Notes on crystals of three elements: maximum zone-centre phonon frequency without LO shift, density and volume per atom

The table below covers 10 crystals of three elements. Its columns give the maximum zone-centre phonon frequency without LO shift, density and volume per atom. None of these values was measured. They come from PET-MAD-S 1.6 calculations in UPET. The mean atomic mass is listed for comparison. It is worked out from the formula alone.

| crystal | structure | mean atomic mass (u) | max. phonon at Γ, no LO shift (cm⁻¹) | density (g/cm³) | volume per atom (Å³) |
|---|---|---|---|---|---|
| TaVS5 | Pm | 56.03 | 410.22 | 4.5 | 20.89 |
| CsCd4As3 | P4/mmm | 100.91 | 182.58 | 6.0 | 28.04 |
| Ag4PbP10 | R3m | 63.23 | 453.31 | 4.9 | 21.40 |
| WMo3N4 | P6_3mc | 65.96 | 615.67 | 10.9 | 10.05 |
| Ga3In2P5 | R3m | 59.37 | 380.46 | 4.4 | 22.40 |
| NaTaO3 | cubic perovskite | 50.39 | 562.72 | 6.8 | 12.29 |
| RuWN2 | P3m1 | 78.23 | 669.91 | 12.8 | 10.14 |
| Zr3Ag3Hg2 | Pmm2 | 124.81 | 190.76 | 10.3 | 20.18 |
| Na2Hf3Cl8 | R3m | 66.54 | 288.36 | 4.8 | 23.25 |
| Na6CS | Pmmm | 22.75 | 343.66 | 1.4 | 26.23 |

RuWN2 has the highest maximum zone-centre phonon frequency without LO shift in the table, at 669.91 cm⁻¹. CsCd4As3 has the lowest maximum zone-centre phonon frequency without LO shift, at 182.58 cm⁻¹. Crystals with a higher maximum zone-centre phonon frequency without LO shift tend to have a smaller volume per atom. Take Ga3In2P5 and Zr3Ag3Hg2. The maximum zone-centre phonon frequency without LO shift of Ga3In2P5 is higher, 380.46 cm⁻¹ against 190.76 cm⁻¹. But its volume per atom is larger, 22.40 Å³ against 20.18 Å³.